Table of mean nearest-neighbour distance and effective hole mass for crystals that contain gallium

The table lists 12 crystals that contain gallium with their mean nearest-neighbour distance and effective hole mass. All values were calculated with PBE in Quantum ESPRESSO.

```
crystal      structure  mean nearest-neighbour distance (Å)  hole mass (mₑ)
Ga3AlAs4          P3m1                               2.4834            0.08
LuAlGa2O6           Cm                               1.8709            2.85
Ga2InAsP2         P3m1                               2.4464            0.09
Y2Sc2GaN5          R3m                               2.2969            0.60
Ga2InAsP2         Imm2                               2.4353            0.11
Ga5As4P            I-4                               2.4407            0.07
GaInBN3           P3m1                               1.7880            0.40
Sc3Al3Ga2N8       P3m1                               1.9672            0.64
Sc2AlGaN4           Cm                               2.1222            0.43
ScAlGa2O6        P-6m2                               1.9729            0.70
Sc2GaInO6        P-3m1                               2.0814            0.70
AlGaIn2N4        I-42m                               1.9958            0.23
```

The effective hole mass and the mean nearest-neighbour distance tend to move in opposite directions. Where the effective hole mass is larger, the mean nearest-neighbour distance is mostly smaller. Compare Sc2GaInO6 and GaInBN3. The effective hole mass of Sc2GaInO6 is larger, at 0.70 mₑ against 0.40 mₑ. Yet its mean nearest-neighbour distance is larger: 2.0814 Å against 1.7880 Å.